VASP 6.6.1 was used to calculate the minimum direct gaps of 17 crystals that contain barium with PBE, and the results were entered in the table. The mean atomic mass was not a calculated result. It followed directly from the chemical formula.

| crystal | structure | minimum direct gap (eV) | mean atomic mass (u) |
|---|---|---|---|
| Ba2CaWS6 | I4/m | 0.460 | 69.09 |
| CsBaI2Cl | P4/mmm | 3.865 | 111.90 |
| Ba2Ta2O7 | Imma | 3.201 | 68.05 |
| Ba2ZnBiAs | Ima2 | 0.420 | 124.79 |
| Ba3WO6 | Fm-3m | 2.698 | 69.18 |
| Ba2HfO4 | I4/mmm | 3.638 | 73.88 |
| Ba7CaZr8O24 | Pm-3m | 3.141 | 52.88 |
| BaCaTi2O6 | Cmcm | 1.905 | 36.91 |
| BaSr2Zr3O9 | P-3m1 | 3.462 | 48.68 |
| Ba2NbAlO6 | P4/mmm | 0.826 | 49.05 |
| BaTi2PbO6 | Imm2 | 2.536 | 53.63 |
| Ba3BAsO3 | P6_3/mmc | 1.764 | 68.21 |
| Ba4TaGaO8 | C2/m | 3.305 | 66.28 |
| BaBr2 | P-62m | 3.881 | 99.05 |
| BaTiSi3O9 | P-6c2 | 3.142 | 29.53 |
| BaSrHfSnO6 | I-4 | 3.772 | 61.81 |
| BaTi2SnO6 | P4mm | 2.030 | 44.78 |

BaBr2 showed the largest minimum direct gap in the table (3.881 eV), while the smallest minimum direct gap, 0.420 eV, was found for Ba2ZnBiAs. Sorting the crystals by minimum direct gap left their values of mean atomic mass without any clear pattern. Ba2Ta2O7 and BaTiSi3O9 had nearly the same minimum direct gap, 3.201 eV and 3.142 eV, but clearly different values of mean atomic mass, 68.05 u and 29.53 u.